Computed mean nearest-neighbour distance and density of crystals of space group Pm

Calculations with VASP at the PBE level supply the mean nearest-neighbour distance and density of the 10 crystals of space group Pm assembled in the table.

| crystal | mean nearest-neighbour distance (Å) | density (g/cm³) |
|---|---|---|
| Pd5PtSiGe2 | 2.500 | 10.911 |
| Ba5Sr3Zn4S12 | 2.616 | 4.217 |
| Si3GePb2N8 | 1.820 | 6.126 |
| In2SiGeO7 | 1.770 | 5.210 |
| Ge4BiSb3Te10 | 2.868 | 6.005 |
| NiPtGe | 2.398 | 12.510 |
| Cd2Pb2Te2SeS | 2.750 | 6.373 |
| B5Sb3As8 | 2.116 | 4.924 |
| GaIn5As6 | 2.616 | 5.282 |
| Ti4NbRuC3N3 | 2.112 | 6.267 |

Knowing the density of a crystal in this set says little about its mean nearest-neighbour distance, since the two vary without any evident pattern. The largest mean nearest-neighbour distance in the set belongs to Ge4BiSb3Te10 (2.868 Å), and the smallest to In2SiGeO7 (1.770 Å). Although the densities of In2SiGeO7 (5.210 g/cm³) and GaIn5As6 (5.282 g/cm³) are almost equal, their mean nearest-neighbour distances differ markedly, at 1.770 Å and 2.616 Å.